**Phosphorus vacancies: calculated maximum shift of a host atom and outward shift of the neighbours**

The table lists the maximum shift of a host atom and outward shift of the neighbours of 11 phosphorus vacancies, calculated with PBEsol in VASP.

\begin{tabular}{lrrrr}
\hline
crystal & crystal structure & defect & max. shift of a host atom (Å) & mean outward shift of neighbours (Å) \\
\hline
AlGaIn2P4 & P3m1 & P vacancy (next to 3 Al and 1 In), cell of 31 atoms & 0.7 & -0.12 \\
In5Sb2P3 & Cm & P vacancy (site 3 of 3), cell of 29 atoms & 0.6 & -0.18 \\
Al6AsP5 & P3m1 & P vacancy (site 2 of 5), cell of 47 atoms & 0.6 & -0.20 \\
Al4InAs3P2 & R3m & P vacancy (next to 4 Al), cell of 29 atoms & 0.5 & -0.18 \\
Al2GaInP4 & P3m1 & P vacancy (next to 3 Al and 1 Ga), cell of 31 atoms & 0.5 & -0.13 \\
InBP2 & R3m & P vacancy (4-fold site), cell of 27 atoms & 0.4 & 0.33 \\
Ga3In3AsP5 & P3m1 & P vacancy (site 4 of 5), cell of 35 atoms & 0.4 & -0.26 \\
Ga4As3P & Amm2 & P vacancy, cell of 31 atoms & 0.3 & -0.21 \\
AlGa5As2P4 & P3m1 & P vacancy (site 3 of 4), cell of 35 atoms & 0.3 & -0.21 \\
Ga5InP6 & Pmm2 & P vacancy (site 1 of 4), cell of 23 atoms & 0.3 & -0.16 \\
BaPd2AsP & P4/mmm & P vacancy, cell of 29 atoms & 0.2 & -0.04 \\
\hline
\end{tabular}

The P vacancy in InBP2 has the largest outward shift of the neighbours in the table (0.33 Å), and the P vacancy in Ga3In3AsP5 the smallest outward shift of the neighbours (-0.26 Å). Sorting the crystals by outward shift of the neighbours does not produce any clear ordering in maximum shift of a host atom.